## Results for crystals of space group I-4m2: maximum zone-centre phonon frequency without LO shift and formation energy

With PET-MAD-S 1.6 in UPET, the maximum zone-centre phonon frequency without LO shift and formation energy were calculated for 11 crystals of space group I-4m2, and the table collects the results.

\begin{tabular}{lrr}
\hline
crystal & max. phonon at Γ, no LO shift (cm⁻¹) & formation energy (eV/atom) \\
\hline
Ga2CuPS2 & 371.88 & -0.65 \\
Si5Ge2C3 & 738.53 & 0.18 \\
RbCd2AsS & 315.81 & -0.62 \\
Ga2InBi2P & 291.69 & -0.07 \\
PbBi2Te4 & 114.68 & -0.23 \\
Ga2InB2N5 & 1010.70 & -0.40 \\
Sc2GeTe4 & 218.82 & -0.95 \\
MgCuNCl & 633.31 & -0.34 \\
Au4IN & 504.25 & 0.56 \\
AlIn2SbN2 & 654.27 & -0.34 \\
TiSiN & 657.97 & -0.59 \\
\hline
\end{tabular}

No clear relation between formation energy and maximum zone-centre phonon frequency without LO shift emerges from the table. At the extremes of formation energy stand Au4IN with 0.56 eV/atom and Sc2GeTe4 with -0.95 eV/atom.